**A table of mean nearest-neighbour distance and density for crystals of space group Imm2 that contain tin**

Collected here are 8 crystals of space group Imm2 that contain tin together with their mean nearest-neighbour distance and density, as calculated in MACE 0.3.16 with MACE-MPA-0. The mean atomic mass in the table is not a result of the calculations but follows directly from the formula.

```
crystal	mean atomic mass (u)	mean nearest-neighbour distance (Å)	density (g/cm³)
HfSiGeSnO8	44	1.8761	6.8
Si2GeSnO8	31	1.8152	5.4
SrSn6N8	61	2.0774	5.2
Sn5Se2S3	85	2.7051	5.1
Si3Ge3Sn4	78	2.5391	4.8
Si2Ge3Sn	65	2.4520	4.6
Si2Sn	58	2.4622	3.9
Si3Sn2O10	32	1.6957	2.0
```

Among these crystals, Si3Sn2O10 has the smallest mean nearest-neighbour distance, 1.6957 Å, and Sn5Se2S3 the largest, 2.7051 Å. On the whole, the mean nearest-neighbour distance is larger where the mean atomic mass is higher, although the rule is not strict. Not every pair fits, however. Compared with Si2Sn, SrSn6N8 has the higher mean atomic mass, 61 u against 58 u, and still its mean nearest-neighbour distance of 2.0774 Å is smaller than the 2.4622 Å of Si2Sn.